**Shear modulus, effective electron mass, band gap and elastic constant C44 in crystals with the half-Heusler structure**

The table lists the shear modulus, effective electron mass, band gap and elastic constant C44 of 9 crystals with the half-Heusler structure. All values were calculated with r2SCAN in VASP 6.6.1.

```
crystal	shear modulus (GPa)	electron mass (mₑ)	band gap (eV)	C44 (GPa)
ScPdSb	50.95	0.8	0.3	60.58
ScPtSb	60.48	1.1	0.8	68.53
HfPdSi	66.58	0.7	0.8	87.22
ScNiSb	73.23	0.8	0.3	70.33
HfPtSi	74.53	1.1	1.5	90.44
TiNiSn	76.28	0.8	0.5	73.13
ScNiP	76.46	1.1	0.7	77.54
HfNiSn	86.52	0.5	0.5	81.21
NbCoGe	108.66	1.7	1.3	107.72
```

There is a trend between the elastic constant C44 and the band gap. Crystals with a higher elastic constant C44 mostly show a larger band gap. HfNiSn and ScPtSb break the pattern. The elastic constant C44 is 81.21 GPa for HfNiSn and 68.53 GPa for ScPtSb. The band gap is 0.5 eV for HfNiSn and 0.8 eV for ScPtSb, so that of HfNiSn is smaller.